### Computed values of mean nearest-neighbour distance and surface energy for films with (100) faces

Calculations with MEAM in LAMMPS 22 Jul 2025 give the mean nearest-neighbour distance and surface energy listed below for 12 films with (100) faces.

```
crystal        crystal structure    film  mean nearest-neighbour distance (Å)  surface energy (J/m²)
ZrAg(100)                 P4/nmm   6.9 Å                                2.823                    2.0
TiAl3(100)                I4/mmm   5.8 Å                                2.815                    1.5
NiPd(100)                   C2/m   8.5 Å                                2.563                    1.5
Ni3Pd(100)                  Pmmn   8.3 Å                                2.531                    1.5
Cu2Pt(100)                I4/mmm   5.5 Å                                2.503                    1.7
Ni2Pt(100)                  Immm   6.7 Å                                2.483                    2.1
Fe3Co2Ni(100)               Cmmm   7.6 Å                                2.435                    2.2
MnFeNi2(100)               I-4m2   3.5 Å                                2.424                    2.0
Fe2Co(100)                  Fmmm   4.3 Å                                2.422                    2.4
AlCo2Ni(100)              I4/mmm   3.6 Å                                2.418                    2.1
Co6Pd(100)                  C2/m   4.2 Å                                2.386                    2.1
Si3C(100)                 Pmn2_1  10.0 Å                                1.936                    2.2
```

The mean nearest-neighbour distance is largest for ZrAg(100), at 2.823 Å, and smallest for Si3C(100), at 1.936 Å. As a general tendency, the surface energy is lower where the mean nearest-neighbour distance is larger. One exception concerns ZrAg(100) and Ni3Pd(100). The mean nearest-neighbour distance is larger for ZrAg(100) (2.823 Å) than for Ni3Pd(100) (2.531 Å), while the surface energy of ZrAg(100), at 2.0 J/m², is higher than that of Ni3Pd(100), at 1.5 J/m². For ZrAg(100) and TiAl3(100), the mean nearest-neighbour distance is nearly equal (2.823 Å and 2.815 Å), while the surface energy differs markedly (2.0 J/m² and 1.5 J/m²).